The table holds calculated Poisson's ratio, elastic constant C33 and volume per atom of 18 crystals of two elements. Method: PET-OMat-S+D3(BJ). Program: UPET.

| crystal | structure | Poisson's ratio | C33 (GPa) | volume per atom (Å³) |
|---|---|---|---|---|
| SiSe2 | CdI2 type | 0.27 | 62.38 | 21.45 |
| WSe2 | P6_3/mmc | 0.23 | 59.38 | 19.99 |
| VBr2 | CdI2 type | 0.23 | 32.61 | 24.74 |
| SiO2 | CdI2 type | 0.26 | 87.37 | 9.32 |
| In2Te5 | I4/m | 0.23 | 60.08 | 33.50 |
| NbF5 | I4/m | 0.22 | 238.02 | 14.89 |
| InN | wurtzite | 0.31 | 205.09 | 15.75 |
| HfSe2 | CdI2 type | 0.21 | 49.68 | 24.27 |
| Mg3Bi2 | P-3m1 | 0.35 | 74.67 | 27.24 |
| CO2 | P4_12_12 | 0.09 | 236.11 | 7.67 |
| HfS2 | CdI2 type | 0.22 | 51.52 | 21.50 |
| ZrO2 | P4_2/nmc | 0.32 | 286.12 | 11.31 |
| InTe | R3m | 0.27 | 35.16 | 35.23 |
| BiF5 | I4/m | 0.20 | 207.13 | 15.67 |
| ZrSe2 | CdI2 type | 0.21 | 61.24 | 24.38 |
| VI2 | CdI2 type | 0.24 | 26.50 | 30.59 |
| Ga2Te5 | I4/m | 0.18 | 62.53 | 30.29 |
| Mg3Sb2 | P-3m1 | 0.32 | 77.12 | 25.25 |

ZrO2 has the highest elastic constant C33 in the table, 286.12 GPa. The lowest elastic constant C33 belongs to VI2, with 26.50 GPa. Crystals with a higher elastic constant C33 mostly have a smaller volume per atom. Mg3Sb2 does not follow this. Its elastic constant C33 is higher than that of WSe2, 77.12 GPa against 59.38 GPa. Yet its volume per atom is larger: 25.25 Å³ against 19.99 Å³.